### Platinum-doped crystals: distance to the site's neighbours and density of states near the Fermi level

Here we look at 9 platinum-doped crystals. Their distance to the site's neighbours and density of states near the Fermi level were calculated with r2SCAN+rVV10 in the unnamed plane-wave code and are given in the table.

| crystal | crystal structure | defect | mean distance to neighbours (Å) | DOS within 0.4 eV of the Fermi level (states/eV per atom) |
|---|---|---|---|---|
| AlNi | R-3m | Pt-doped, +1.6% biaxial strain in the (0001) plane, cell of 32 atoms | 2.6807 | 0.4 |
| InPd3 | I4/mmm | Pt-doped, cell of 32 atoms | 2.8184 | 0.5 |
| Pd2Si | P-62m | Pt-doped, cell of 27 atoms | 2.4109 | 0.2 |
| CoSi2 | fluorite | Pt-doped, cell of 24 atoms | 2.4495 | 0.3 |
| Cu3Au | Cu3Au type | Pt-doped, cell of 32 atoms | 2.6037 | 0.3 |
| Ir5Sn7 | I4mm | Pt-doped, cell of 36 atoms | 2.7983 | 0.3 |
| SiTe2 | CdI2 type | Pt-doped, cell of 27 atoms | 2.6835 | 0.3 |
| Al4RhRu3 | Im-3m | Pt-doped, cell of 32 atoms | 2.6098 | 0.6 |
| Nb3Ir | Pm-3n | Pt-doped, cell of 32 atoms | 2.8898 | 0.7 |

The largest distance to the site's neighbours belongs to Pt-doped Nb3Ir (2.8898 Å). The smallest distance to the site's neighbours belongs to Pt-doped Pd2Si (2.4109 Å). On the whole, the distance to the site's neighbours goes up with the density of states near the Fermi level: where the density of states near the Fermi level is higher, the distance to the site's neighbours tends to be larger too. Pt-doped Al4RhRu3 and Pt-doped Ir5Sn7 go against this. Although Pt-doped Al4RhRu3 has the higher density of states near the Fermi level of the two, 0.6 states/eV per atom against 0.3 states/eV per atom, its distance to the site's neighbours is smaller, 2.6098 Å against 2.7983 Å. Among the crystals that contain silicon, 3 in all, the mean distance to the site's neighbours is 2.5146 Å, while the remaining crystals average 2.7334 Å.